### Crystals of two elements: density of states near the Fermi level and Fermi velocity

Each row gives density of states near the Fermi level and Fermi velocity for one of 20 crystals of two elements. The values come from LDA+SOC calculations in Elk 10.4.9. The crystal structures were relaxed beforehand with PBEsol.

| crystal | structure | DOS within 0.2 eV of the Fermi level (states/eV per atom) | mean Fermi velocity (×10⁵ m/s) |
|---|---|---|---|
| NiSi2 | fluorite | 0.29 | 6.81 |
| HfN | rock salt | 0.30 | 10.83 |
| NbZn3 | Cu3Au type | 0.34 | 5.53 |
| CoSi2 | fluorite | 0.34 | 7.51 |
| AlPt | CsCl type | 0.34 | 9.26 |
| YP2 | P6/mmm | 0.40 | 9.35 |
| NbN | rock salt | 0.44 | 8.90 |
| BaPb | Cmcm | 0.47 | 3.45 |
| YRh | CsCl type | 0.52 | 4.72 |
| ZnNi | CsCl type | 0.57 | 4.61 |
| Na3In | Fm-3m | 0.58 | 6.21 |
| LaTl3 | Cu3Au type | 0.58 | 4.98 |
| FeB2 | P6/mmm | 0.69 | 3.21 |
| ZrIr3 | Cu3Au type | 0.70 | 4.99 |
| AlRu | CsCl type | 0.76 | 5.64 |
| IrRu2 | CdI2 type | 0.92 | 5.86 |
| PtRu2 | CdI2 type | 1.02 | 5.02 |
| ThLa | CsCl type | 2.11 | 3.25 |
| ThGd | CsCl type | 2.27 | 2.47 |
| ThDy | CsCl type | 5.59 | 0.98 |

The highest density of states near the Fermi level is found for ThDy, with 5.59 states/eV per atom. The lowest is found for NiSi2, with 0.29 states/eV per atom. In most cases, the crystal with the higher Fermi velocity has the lower density of states near the Fermi level.

IrRu2 and BaPb go against this tendency. IrRu2 has the higher Fermi velocity of the two (5.86 ×10⁵ m/s against 3.45 ×10⁵ m/s). Yet its density of states near the Fermi level is higher: 0.92 states/eV per atom against 0.47 states/eV per atom. AlRu is another exception. It has the higher Fermi velocity (5.64 ×10⁵ m/s against 4.72 ×10⁵ m/s for YRh), but its density of states near the Fermi level is higher: 0.76 states/eV per atom against 0.52 states/eV per atom.